### Computed mean nearest-neighbour distance and effective hole mass of crystals that contain titanium

Using ABINIT 10.8.3 with WC, we calculated the mean nearest-neighbour distance and effective hole mass of 6 crystals that contain titanium. Here are the numbers. The mean atomic mass needs no calculation of this kind, since the formula fixes it.

\begin{tabular}{lrrrr}
\hline
crystal & structure & mean nearest-neighbour distance (Å) & hole mass (mₑ) & mean atomic mass (u) \\
\hline
PbTiO3 & Amm2 & 1.99 & 0.454 & 60.6 \\
Ba2ZrTiO6 & Fm-3m & 2.17 & 1.130 & 51.0 \\
LiTiAlPd & F-43m & 2.64 & 1.195 & 47.1 \\
BaTiO3 & Amm2 & 2.07 & 1.164 & 46.6 \\
BaSrZrTiO6 & F-43m & 2.15 & 1.189 & 46.0 \\
TiSnO3 & P4mm & 1.95 & 0.465 & 42.9 \\
\hline
\end{tabular}

- There is a tendency for a larger effective hole mass to come with a larger mean nearest-neighbour distance, with some exceptions.
- The trend does not hold for BaTiO3 and Ba2ZrTiO6. The effective hole mass is 1.164 mₑ for BaTiO3 and 1.130 mₑ for Ba2ZrTiO6, while the mean nearest-neighbour distance is 2.07 Å for BaTiO3, which is smaller than the 2.17 Å of Ba2ZrTiO6.
- The largest mean nearest-neighbour distance in the table belongs to LiTiAlPd (2.64 Å), and the smallest to TiSnO3 (1.95 Å).